Density and elastic constant C33 of crystals that contain scandium

The table below lists the density and elastic constant C33 of 13 crystals that contain scandium, all calculated with SevenNet-l3i5+D3(BJ) in SevenNet.

```
crystal,structure,density (g/cm³),C33 (GPa)
ScAlCu2O4,P-3m1,4.824,500.41
Sc8AlGaN10,R-3m,4.607,417.52
Sc4InN5,I4/mmm,5.243,361.21
ScAl2GaO6,P-3m1,4.357,327.26
ScZrTiTaO8,I-4,6.408,326.13
LiScO2,R-3m,2.818,285.18
Sc2AlInO6,P-6m2,4.608,241.67
ScGa2InO6,R3,5.952,220.61
ScInO3,R-3,5.575,217.22
ScGaIn4N6,P3,6.184,216.98
ScZnInO4,R3m,5.343,214.24
LaScTa2O8,I-4,7.452,180.30
LuScO3,R-3c,6.796,147.85
```

The highest elastic constant C33 in the table belongs to ScAlCu2O4 (500.41 GPa), the lowest to LuScO3 (147.85 GPa). On the whole, the density is lower where the elastic constant C33 is higher. ScAlCu2O4 and LiScO2 show that the rule can fail. The elastic constant C33 is higher for ScAlCu2O4 (500.41 GPa) than for LiScO2 (285.18 GPa), whereas the density is higher for ScAlCu2O4 (4.824 g/cm³) than for LiScO2 (2.818 g/cm³). Taking the 4 crystals that contain aluminium as one group and the rest as another, the mean elastic constant C33 comes to 371.71 GPa and 241.08 GPa.